### Mean nearest-neighbour distance and minimum direct gap for a set of crystals of three elements

Below are mean nearest-neighbour distance and minimum direct gap for 9 crystals of three elements, as obtained from calculations with SOGGA in VASP 6.6.1.

| crystal | structure | mean nearest-neighbour distance (Å) | minimum direct gap (eV) |
|---|---|---|---|
| ScTaO4 | P2/c | 1.953 | 4.095 |
| YTaO4 | P2/c | 1.976 | 4.392 |
| SrTiO3 | R-3 | 1.999 | 3.725 |
| LaTaO4 | P2/c | 2.004 | 4.137 |
| MgBi2O6 | P4_2/mnm | 2.084 | 0.385 |
| LiTaO3 | cubic perovskite | 2.126 | 3.054 |
| LaYO3 | P-6m2 | 2.317 | 2.038 |
| Cd3Se2S | P3m1 | 2.577 | 0.607 |
| Pb3Te2Se | P-3m1 | 3.124 | 0.419 |

YTaO4 has the largest minimum direct gap, at 4.392 eV. MgBi2O6 has the smallest, at 0.385 eV. Crystals with a larger minimum direct gap tend to have a smaller mean nearest-neighbour distance. Compared with MgBi2O6, LaYO3 has a larger minimum direct gap (2.038 eV against 0.385 eV) but a larger mean nearest-neighbour distance (2.317 Å against 2.084 Å), contrary to the tendency.